Below are calculated values of the effective electron mass and band gap for 6 crystals that contain bismuth, obtained with r2SCAN in VASP. Each structure was first relaxed with HSE06+D3, and these calculations started from the result. Unlike the other columns, the mean atomic mass comes straight from the chemical formula and was not calculated.

| crystal | structure | mean atomic mass (u) | electron mass (mₑ) | band gap (eV) |
|---|---|---|---|---|
| Bi2Te3 | R-3m | 160.15 | 0.123 | 0.65 |
| Bi6Te3Se4S2 | P-1 | 134.45 | 0.166 | 1.29 |
| Bi2TeSeS | C2/m | 131.32 | 0.139 | 0.64 |
| Bi4Sb2Te3Se4S2 | P-1 | 122.82 | 0.161 | 1.01 |
| Bi3Sb3Te3Se4S2 | P1 | 117.00 | 0.154 | 0.91 |
| BiSb5Te3Se4S2 | P1 | 105.37 | 0.155 | 0.89 |

The effective electron mass is largest for Bi6Te3Se4S2 (0.166 mₑ) and smallest for Bi2Te3 (0.123 mₑ). The effective electron mass and the band gap broadly rise together: a larger effective electron mass usually comes with a larger band gap. Bi2TeSeS and Bi2Te3 run against this tendency. Although the effective electron mass of Bi2TeSeS is larger, 0.139 mₑ as against 0.123 mₑ, its band gap (0.64 eV) is smaller than that of Bi2Te3 (0.65 eV). The 3 crystals that contain antimony have a mean effective electron mass of 0.157 mₑ, compared with 0.143 mₑ for the others.